The ionisation energy and electron affinity of 10 films that contain chlorine are given in the table below. None of these values is measured: each was calculated with PBEsol in VASP 6.6.1. Prior to the calculations reported here, each structure was relaxed with PBE.

```
crystal         crystal structure                     film  ionisation energy (eV)  electron affinity (eV)
BaHfCCl(11-20)                R3m                    7.1 Å                     1.8                     1.8
TiBrCl(100)                P4/nmm                    9.2 Å                     3.6                     3.5
Li5I3Cl2(110)                   –  11 Å, Cl at the surface                     4.8                     1.8
CsTlBrCl(110)                P4mm                   10.3 Å                     5.3                     2.1
CuCl(10-10)              wurtzite                   13.3 Å                     5.4                     4.3
AgCl(001)               rock salt                   16.8 Å                     5.6                     4.7
Na3ICl2(10-10)              P-3m1                   11.0 Å                     5.7                     2.6
KClO3(100)                   Pnma                   13.8 Å                     6.5                     1.2
Na5I2Cl3(100)                C2/m                   18.4 Å                     6.6                     3.1
LiCl(11-20)              wurtzite                   13.7 Å                     7.6                     1.8
```

Knowing the ionisation energy of a crystal in this table does not say much about its electron affinity. With nearly equal ionisation energy, 6.5 eV for KClO3(100) and 6.6 eV for Na5I2Cl3(100), the two crystals still have a clearly different electron affinity, 1.2 eV and 3.1 eV.